Computed change in volume per atom and distance to the site's neighbours of gallium-doped crystals

Each row is one of 14 gallium-doped crystals. The columns hold the change in volume per atom and distance to the site's neighbours. We calculated them in the unnamed plane-wave code with PBEsol.

| crystal | crystal structure | defect | change in volume (%) | mean distance to neighbours (Å) |
|---|---|---|---|---|
| Mg4NiO5 | C2/m | Ga-doped, cell of 50 atoms | 0.682 | 2.03 |
| CdTe | P3_121 | Ga-doped, cell of 24 atoms | -0.170 | 2.79 |
| NbAlCo2 | Heusler | Ga-doped, cell of 32 atoms | -0.061 | 2.57 |
| SiC | C2/m | Ga-doped, cell of 72 atoms | 0.237 | 2.04 |
| ZnGeAs2 | I-42d | Ga-doped, cell of 40 atoms | -0.191 | 2.44 |
| WMo2Si6 | C222 | Ga-doped, cell of 36 atoms | 0.474 | 2.63 |
| Ge3Sn | C2/m | Ga-doped, cell of 32 atoms | -0.209 | 2.51 |
| BaSi2 | P4_332 | Ga-doped, cell of 24 atoms | 0.600 | 2.49 |
| Ge4Sn2Te3Se3 | Cm | Ga-doped, cell of 36 atoms | -1.673 | 2.95 |
| TaNbSi2C4 | P3m1 | Ga-doped, cell of 32 atoms | 1.072 | 2.04 |
| Al7Cu | P2/m | Ga-doped, cell of 32 atoms | 0.044 | 2.84 |
| Si11Ge3 | Cm | Ga-doped, cell of 28 atoms | 0.037 | 2.40 |
| SiGe5N8 | Pm | Ga-doped, cell of 28 atoms | 0.853 | 1.89 |
| Si | diamond | Ga-doped, cell of 54 atoms | 0.230 | 2.37 |

The distance to the site's neighbours spans a range from 1.89 Å for Ga-doped SiGe5N8 to 2.95 Å for Ga-doped Ge4Sn2Te3Se3. The distance to the site's neighbours and the change in volume per atom mostly move in opposite directions here. Where the distance to the site's neighbours is larger, the change in volume per atom is usually smaller. The tendency does not always hold. For Ga-doped WMo2Si6 the distance to the site's neighbours is 2.63 Å, for Ga-doped ZnGeAs2 it is 2.44 Å. The change in volume per atom of Ga-doped WMo2Si6 is 0.474 %, which is larger than the -0.191 % of Ga-doped ZnGeAs2. Among the crystals that contain silicon, 7 in all, the mean distance to the site's neighbours is 2.27 Å. Among the others it is 2.59 Å.